### A comparison of mean nearest-neighbour distance and elastic constant C13 across crystals that contain tungsten

The table below lists the mean nearest-neighbour distance and elastic constant C13 of 10 crystals that contain tungsten, all calculated with PET-OMAD-S in UPET 0.3.1.

```
crystal    structure  mean nearest-neighbour distance (Å)  C13 (GPa)
NbWMo2Si8      I-4m2                               2.6120         97
TiWSi2         P-6m2                               2.5712        160
TaWMoAs3       P-6m2                               2.5530        167
TaWMoP3          P-6                               2.4579        187
RuWN          P4/nmm                               2.2779        190
Ta4WC5          I4/m                               2.1952        145
Ta4VWC6         P3m1                               2.1758        235
HfTi3WC5         R3m                               2.1718        163
BaSrWMoO8        I-4                               1.9278         43
W2Si3C5          R3m                               1.9247        142
```

Within this table, the elastic constant C13 and the mean nearest-neighbour distance show no clear relation to each other.